This entry collects the elastic constant C44 and minimum optical phonon frequency of 11 crystals of space group P-6m2 that contain ruthenium. All values come from PET-OMAD-S calculations run in UPET.

\begin{tabular}{lrr}
\hline
crystal & C44 (GPa) & min. optical phonon at Γ (cm⁻¹) \\
\hline
NbRuCN & 37.61 & -120.43 \\
HfRuWC & 67.46 & 38.17 \\
TiRuWC & 47.70 & 44.46 \\
LaRu3SiSb & 83.44 & 50.63 \\
PtRu5 & 125.17 & 73.12 \\
Ru6WMo & 127.54 & 92.76 \\
NiPtRu2 & 93.61 & 101.48 \\
NiRu2Mo & 95.32 & 103.49 \\
CuRu3 & 103.23 & 110.94 \\
NiIrRu2 & 114.74 & 126.76 \\
NiRu3 & 117.28 & 130.33 \\
\hline
\end{tabular}

The minimum optical phonon frequency and the elastic constant C44 move largely in step, and a higher elastic constant C44 is found mostly among the crystals whose minimum optical phonon frequency is higher. Not every pair follows it, however. For NiRu2Mo the minimum optical phonon frequency is 103.49 cm⁻¹ and for PtRu5 it is 73.12 cm⁻¹, so NiRu2Mo has the higher minimum optical phonon frequency, but its elastic constant C44 of 95.32 GPa is lower than the 125.17 GPa found for PtRu5. The 3 crystals that contain carbon have a mean minimum optical phonon frequency of -12.60 cm⁻¹, while the remaining ones average 98.69 cm⁻¹. No crystal here exceeds NiRu3 in minimum optical phonon frequency, and none falls below NbRuCN, whose value of -120.43 cm⁻¹ compares with 130.33 cm⁻¹ for NiRu3.

Imaginary phonon frequencies are written as negative numbers in this table, and any such entry means that the structure is not stable in this form.